Table of density of states at the Fermi level and Poisson's ratio for crystals with the rock-salt structure

This entry lists 12 crystals with the rock-salt structure together with their density of states at the Fermi level and Poisson's ratio, which I obtained from PBEsol calculations in VASP.

```
crystal	DOS at the Fermi level (states/eV per atom)	Poisson's ratio
ScN	0.03	0.191
ScSb	0.18	0.280
TaC	0.32	0.232
AlP	0.34	0.308
TiN	0.41	0.227
CdTe	0.50	0.327
SiSn	0.52	0.356
ZnTe	0.53	0.341
HgTe	0.56	0.352
FeO	0.58	0.395
CuO	0.71	0.406
MnTe	0.75	0.248
```

CuO has the highest Poisson's ratio in the table, 0.406, and ScN the lowest, 0.191. Crystals with a higher density of states at the Fermi level mostly have a higher Poisson's ratio as well, though not without exceptions. MnTe does not fit this: its density of states at the Fermi level is higher than that of SiSn (0.75 states/eV per atom against 0.52 states/eV per atom), yet its Poisson's ratio is lower (0.248 against 0.356).